**Results for density and volume per atom of crystals of space group Pmm2 that contain tin**

In the table that follows, 14 crystals of space group Pmm2 that contain tin are listed together with their density and volume per atom, as calculated with PBE in SIESTA. The mean atomic mass is included for comparison. It is obtained from the formula rather than from the calculations. The densities from PBE are usually slightly too low, because the volumes it gives are usually slightly larger than measured.

| crystal | density (g/cm³) | mean atomic mass (u) | volume per atom (Å³) |
|---|---|---|---|
| CuAgSnBi | 8.91 | 125 | 23.25 |
| In3CuAu2PdSn | 10.40 | 128 | 20.50 |
| In2NiAu4Sn | 12.28 | 149 | 20.21 |
| NiCuSnBi | 9.46 | 112 | 19.73 |
| Au6GeSn | 14.91 | 172 | 19.11 |
| Ag6GeSn | 9.23 | 105 | 18.86 |
| Al2SnPbO6 | 4.24 | 48 | 18.65 |
| CuAg5Sn2 | 9.37 | 105 | 18.61 |
| CdCuSnO3 | 5.21 | 57 | 18.19 |
| CuPd5Sn2 | 10.63 | 104 | 16.27 |
| Ba2NbSnO6 | 6.38 | 58 | 15.15 |
| BaZrSnPbO6 | 7.27 | 65 | 14.86 |
| BaHf2SnO6 | 7.98 | 71 | 14.75 |
| Cu6GeSn | 8.56 | 72 | 13.89 |

The mean atomic mass tends to be higher where the volume per atom is larger. Comparison of Al2SnPbO6 with Cu6GeSn shows a departure from this pattern. The volume per atom of Al2SnPbO6 is larger (18.65 Å³ compared with 13.89 Å³), whereas its mean atomic mass is lower (48 u compared with 72 u). Another deviation is observed for CuAgSnBi and Au6GeSn. Of the two, the larger volume per atom belongs to CuAgSnBi, at 23.25 Å³ against 19.11 Å³, whereas the mean atomic mass of CuAgSnBi is lower, at 125 u against 172 u. In the series Cu6GeSn 13.89 Å³, Ag6GeSn 18.86 Å³, Au6GeSn 19.11 Å³, in which a single element is replaced by the next one down its group, the volume per atom rises at each step. A nearly equal volume per atom is found for Ag6GeSn (18.86 Å³) and Al2SnPbO6 (18.65 Å³), whereas the mean atomic mass is 105 u for the former and 48 u for the latter.